# Crystals that contain tin: densities of states near the Fermi level

Densities of states near the Fermi level were calculated for 10 crystals that contain tin with rSCAN in VASP 6.6.1 and are collected below. Relaxation was done separately, with PBEsol. Mean atomic mass: taken from the formula, not computed.

| crystal | DOS within 0.2 eV of the Fermi level (states/eV per atom) | mean atomic mass (u) |
|---|---|---|
| VSnS4 (Cmmm) | 0.290 | 49.65 |
| TaSn (P6_3/mmc) | 0.890 | 149.83 |
| SiSn3C6 (R3m) | 0.173 | 45.63 |
| Al3Sn (P6_3/mmc) | 0.489 | 49.91 |
| SiSnPbC (Pmm2) | 0.269 | 91.50 |
| SnPb (CsCl type) | 0.559 | 162.95 |
| Ca3La3Sn2 (Pmmm) | 0.898 | 96.80 |
| Ti2SnC (P6_3/mmc) | 0.422 | 56.61 |
| Ni3Sn2IN (R3m) | 0.438 | 79.20 |
| CoNiSn (P3m1) | 0.552 | 78.78 |

Crystals with a higher density of states near the Fermi level mostly have a higher mean atomic mass as well. Exception: Al3Sn has the higher density of states near the Fermi level (0.489 states/eV per atom vs 0.269 states/eV per atom for SiSnPbC), but its mean atomic mass is lower (49.91 u vs 91.50 u). Averaged over the 3 crystals that contain carbon, the density of states near the Fermi level is 0.288 states/eV per atom. Over the rest it is 0.588 states/eV per atom.